The table below lists 14 point defects in crystals that contain oxygen with their maximum gap near the Fermi level and maximum atomic spin moment, all calculated with r2SCAN+D4 in the unnamed code.

```
crystal   crystal structure                                       defect  max. gap near the Fermi level (eV)  max. spin moment of an atom (μB)
LiHO                 P4/nmm                 Li vacancy, cell of 47 atoms                                 4.9                              0.07
BaO2                 I4/mmm      far pair of B dopants, cell of 24 atoms                                 2.2                              0.08
Mg2SiO4               P-3m1                    F-doped, cell of 42 atoms                                 3.1                              0.12
Li2O           antifluorite                   Cd-doped, cell of 48 atoms                                 3.5                              0.13
K2O            antifluorite            Cu interstitial, cell of 49 atoms                                 1.3                              0.14
LaCuO2                 R-3m                                       25% Cd                                 1.5                              0.14
LiO                P6_3/mmc                   Mg-doped, cell of 32 atoms                                 1.4                              0.15
Na3ClO                Pm-3m                   Te-doped, cell of 40 atoms                                 2.6                              0.21
LaAlO3                 R-3c                   Hg-doped, cell of 70 atoms                                 3.7                              0.25
ThSiO4             I4_1/amd                 Th vacancy, cell of 35 atoms                                 4.4                              0.40
MgIn2O4              spinel                 Mg vacancy, cell of 27 atoms                                 2.1                              0.46
Ba2SiO4                Pnma  Ba vacancy (20-fold site), cell of 27 atoms                                 5.2                              0.50
InGaZnO4                R3m                   Li-doped, cell of 28 atoms                                 1.7                              0.54
MgO               rock salt                    N-doped, cell of 32 atoms                                 4.8                              0.58
```

For this set of crystals, the maximum atomic spin moment and the maximum gap near the Fermi level vary without any clear link between them. If we separate out the 3 crystals that contain silicon, their maximum gap near the Fermi level averages 4.2 eV. For the rest, the average is 2.7 eV.